# Ionisation energy, minimum direct gap and electron affinity across films with (0001) faces

We calculated the ionisation energy, minimum direct gap and electron affinity of 9 films with (0001) faces with PBEsol, using GPAW, and collected the results in the table below. The crystal structures were relaxed beforehand with PBE.

```json
[
  {"crystal": "AlGaO3(0001)", "crystal structure": "R-3", "film": "13.4 Å", "ionisation energy (eV)": 6.5, "minimum direct gap (eV)": 3.53, "electron affinity (eV)": 3.00},
  {"crystal": "GaInO3(0001)", "crystal structure": "R-3", "film": "9.5 Å", "ionisation energy (eV)": 6.4, "minimum direct gap (eV)": 1.73, "electron affinity (eV)": 4.70},
  {"crystal": "Al2O3(0001)", "crystal structure": "R-3c", "film": "4.4 Å", "ionisation energy (eV)": 5.7, "minimum direct gap (eV)": 3.51, "electron affinity (eV)": 2.20},
  {"crystal": "MgSiO3(0001)", "crystal structure": "R-3", "film": "18.3 Å", "ionisation energy (eV)": 5.2, "minimum direct gap (eV)": 4.37, "electron affinity (eV)": 0.97},
  {"crystal": "MgGeO3(0001)", "crystal structure": "R-3", "film": "4.6 Å", "ionisation energy (eV)": 5.1, "minimum direct gap (eV)": 3.44, "electron affinity (eV)": 1.79},
  {"crystal": "Si(0001)", "crystal structure": "P6_3/mmc", "film": "6.4 Å, H-capped", "ionisation energy (eV)": 4.6, "minimum direct gap (eV)": 1.70, "electron affinity (eV)": 3.40},
  {"crystal": "SiSn(0001)", "crystal structure": "P-6m2", "film": "14.1 Å, H-capped", "ionisation energy (eV)": 4.4, "minimum direct gap (eV)": 0.16, "electron affinity (eV)": 4.23},
  {"crystal": "SrCd2P2(0001)", "crystal structure": "–", "film": "15 Å, Cd at the surface", "ionisation energy (eV)": 4.3, "minimum direct gap (eV)": 0.62, "electron affinity (eV)": 3.66},
  {"crystal": "SrCdPbP2(0001)", "crystal structure": "–", "film": "15 Å, Pb at the surface", "ionisation energy (eV)": 3.5, "minimum direct gap (eV)": 0.33, "electron affinity (eV)": 3.22}
]
```

The ionisation energy mostly goes up with the minimum direct gap. Compare MgSiO3(0001) and GaInO3(0001). The minimum direct gap is 4.37 eV for MgSiO3(0001) and 1.73 eV for GaInO3(0001), so MgSiO3(0001) has the larger minimum direct gap. Still, its ionisation energy of 5.2 eV is lower than the 6.4 eV of GaInO3(0001). The ionisation energy is highest for AlGaO3(0001) (6.5 eV) and lowest for SrCdPbP2(0001) (3.5 eV).